Calculated refractive index and effective electron mass for crystals that contain oxygen

For 14 crystals that contain oxygen I computed the refractive index and effective electron mass using PBE as implemented in Quantum ESPRESSO 7.5. The values are collected below. Before these calculations I relaxed the structures with PBEsol. The mean atomic mass is determined by the formula and is not a computed result.

| crystal | mean atomic mass (u) | long-wavelength refractive index | electron mass (mₑ) |
|---|---|---|---|
| TiSiO4 (F-43m) | 23.3 | 1.6 | 3.656 |
| YAlO3 (R-3c) | 32.8 | 2.1 | 1.077 |
| AlBO3 (R-3c) | 17.2 | 1.8 | 0.915 |
| ZrO2 (P4_2/nmc) | 41.1 | 2.3 | 0.791 |
| HfO2 (P4_2/mnm) | 70.2 | 2.1 | 0.755 |
| BaTiO3 (Amm2) | 46.6 | 2.4 | 0.736 |
| BaTiO3 (P4mm) | 46.6 | 2.5 | 0.623 |
| GaBO3 (R-3c) | 25.7 | 1.9 | 0.577 |
| SrTiO3 (cubic perovskite) | 36.7 | 2.5 | 0.563 |
| TaAgO3 (R-3c) | 67.4 | 2.6 | 0.475 |
| ZrGeO4 (Cmmm) | 38.0 | 2.2 | 0.378 |
| AlInO3 (P6_3/mmc) | 38.0 | 2.0 | 0.275 |
| Mg4SiPbO8 (F-43m) | 32.9 | 2.0 | 0.253 |
| BaSnO3 (cubic perovskite) | 60.8 | 2.2 | 0.150 |

The highest refractive index here belongs to TaAgO3, at 2.6. At the other end is TiSiO4, with 1.6. Where the refractive index is higher, the mean atomic mass tends to be higher too, with some exceptions. SrTiO3 does not fit this: its refractive index is higher than that of HfO2 (2.5 against 2.1), yet its mean atomic mass is lower (36.7 u against 70.2 u). Mean refractive index: 2.4 over the 3 crystals that contain barium, 2.1 over the rest.